**Crystals of four elements: volume per atom and minimum direct gap**

We calculated volume per atom and minimum direct gap for 8 crystals of four elements. All values come from MN15 calculations carried out in VASP.

| crystal | structure | volume per atom (Å³) | minimum direct gap (eV) |
|---|---|---|---|
| LiAlCd2Se4 | I-42m | 25.69 | 3.8 |
| AlCd2AgSe4 | I-42m | 26.34 | 3.1 |
| Ga2Cu2Te3S | C2 | 24.97 | 2.9 |
| AlCd2AuSe4 | I-42m | 26.13 | 2.5 |
| MgCu2GeTe4 | I-42m | 28.48 | 2.4 |
| CdCu2GeTe4 | I-42m | 28.53 | 2.0 |
| ZnCu2GeTe4 | I-42m | 27.30 | 1.9 |
| Cu2HgGeTe4 | I-42m | 28.48 | 1.6 |

Among these crystals, LiAlCd2Se4 has the largest minimum direct gap, 3.8 eV, and Cu2HgGeTe4 has the smallest, 1.6 eV. In most pairs of crystals, the one with the larger minimum direct gap has the smaller volume per atom. The tendency does not hold for MgCu2GeTe4 and ZnCu2GeTe4. Although the minimum direct gap of MgCu2GeTe4 is larger (2.4 eV compared with 1.9 eV), its volume per atom of 28.48 Å³ is larger than the 27.30 Å³ of ZnCu2GeTe4.